### Tantalum-doped crystals: change in volume per atom and distance to the site's neighbours

The change in volume per atom and distance to the site's neighbours given here for 8 tantalum-doped crystals are computed values. They come from r2SCAN calculations carried out with the unnamed code.

| crystal | crystal structure | defect | change in volume (%) | mean distance to neighbours (Å) |
|---|---|---|---|---|
| HfNi2Si2 | I4/mmm | Ta-doped, cell of 45 atoms | -0.629 | 2.94 |
| Ti2Cu | I4/mmm | Ta-doped, cell of 27 atoms | 0.375 | 2.82 |
| TiNbB2 | Amm2 | Ta-doped, cell of 28 atoms | 0.421 | 2.42 |
| PaN | rock salt | Ta-doped, cell of 54 atoms | -1.326 | 2.28 |
| Hf5N4 | R-3m | Ta-doped, cell of 36 atoms | -0.507 | 2.27 |
| W3MoO12 | P4 | Ta-doped, cell of 32 atoms | 4.422 | 1.92 |
| MoPbO4 | I4_1/a | Ta-doped, cell of 24 atoms | -2.872 | 1.87 |
| Na2MoO4 | spinel | Ta-doped, cell of 28 atoms | 1.216 | 1.86 |

Of all crystals listed, Ta-doped HfNi2Si2 has the largest distance to the site's neighbours (2.94 Å). Ta-doped Na2MoO4 has the smallest distance to the site's neighbours (1.86 Å). Distance to the site's neighbours and change in volume per atom show no clear relation in this table.